**Computed band gaps for a set of crystals of space group P-42_1m that contain oxygen**

Calculations with r2SCAN in VASP provided the band gaps of 7 crystals of space group P-42_1m that contain oxygen, which are presented in the following table. All structures were first relaxed using PBE, and the present calculations were performed on these relaxed structures. It should be added that the mean atomic mass follows from the formula alone and is not an outcome of the calculations.

```
crystal  mean atomic mass (u)  band gap (eV)
HfSnO4                  60.20          2.943
HfGeO4                  52.52          2.894
VIrO4                   51.19          0.149
GeSnO4                  42.56          1.311
ZrSiO4                  30.55          3.227
SiGeO4                  27.45          3.422
TiSiO4                  23.32          2.017
```

No clear relation between mean atomic mass and band gap is apparent in this table. Crystals that contain silicon, 3 in number, show a mean band gap of 2.889 eV, while the others show 1.824 eV.